The values below are density of states near the Fermi level and maximum atomic spin moment of 11 point defects in crystals that contain iron, computed with r2SCAN as implemented in the unnamed code. The crystal structures were relaxed beforehand with a different method, PBE.

```json
[
  {"crystal": "FeCu2GeS4", "crystal structure": "I-42m", "defect": "Cu vacancy, cell of 31 atoms", "DOS within 0.4 eV of the Fermi level (states/eV per atom)": 0.195, "max. spin moment of an atom (μB)": 3.26},
  {"crystal": "Fe", "crystal structure": "bcc", "defect": "Pt-doped, cell of 32 atoms", "DOS within 0.4 eV of the Fermi level (states/eV per atom)": 0.643, "max. spin moment of an atom (μB)": 2.83},
  {"crystal": "Fe3Ge", "crystal structure": "Cu3Au type", "defect": "Ge-on-Fe antisite, cell of 32 atoms", "DOS within 0.4 eV of the Fermi level (states/eV per atom)": 0.508, "max. spin moment of an atom (μB)": 2.75},
  {"crystal": "FeMoAs2", "crystal structure": "Pmn2_1", "defect": "12.5% W", "DOS within 0.4 eV of the Fermi level (states/eV per atom)": 0.520, "max. spin moment of an atom (μB)": 2.44},
  {"crystal": "FeRuBi2O6", "crystal structure": "R3", "defect": "Pt-doped, cell of 40 atoms", "DOS within 0.4 eV of the Fermi level (states/eV per atom)": 0.300, "max. spin moment of an atom (μB)": 3.70},
  {"crystal": "FeTe2", "crystal structure": "Pnnm", "defect": "Te interstitial, cell of 25 atoms", "DOS within 0.4 eV of the Fermi level (states/eV per atom)": 0.487, "max. spin moment of an atom (μB)": 1.63},
  {"crystal": "FePt3", "crystal structure": "P4/mmm", "defect": "Au-doped, cell of 32 atoms", "DOS within 0.4 eV of the Fermi level (states/eV per atom)": 0.710, "max. spin moment of an atom (μB)": 3.63},
  {"crystal": "ScFeGe", "crystal structure": "P-62m", "defect": "Ge vacancy (next to 3 Fe and 6 Sc), cell of 26 atoms", "DOS within 0.4 eV of the Fermi level (states/eV per atom)": 0.645, "max. spin moment of an atom (μB)": 2.83},
  {"crystal": "MnFeNi", "crystal structure": "I4mm", "defect": "Ni-on-Mn antisite, cell of 54 atoms", "DOS within 0.4 eV of the Fermi level (states/eV per atom)": 0.661, "max. spin moment of an atom (μB)": 3.32},
  {"crystal": "FeCo", "crystal structure": "R-3m", "defect": "Fe-on-Co antisite, cell of 32 atoms", "DOS within 0.4 eV of the Fermi level (states/eV per atom)": 0.768, "max. spin moment of an atom (μB)": 2.92},
  {"crystal": "TaFe2", "crystal structure": "P6_3/mmc", "defect": "Nb-doped, cell of 36 atoms", "DOS within 0.4 eV of the Fermi level (states/eV per atom)": 0.905, "max. spin moment of an atom (μB)": 2.43}
]
```

Of all entries, Pt-doped FeRuBi2O6 has the largest maximum atomic spin moment, 3.70 μB, and the Te interstitial in FeTe2 the smallest, 1.63 μB. Sorting by maximum atomic spin moment gives no clear order in density of states near the Fermi level.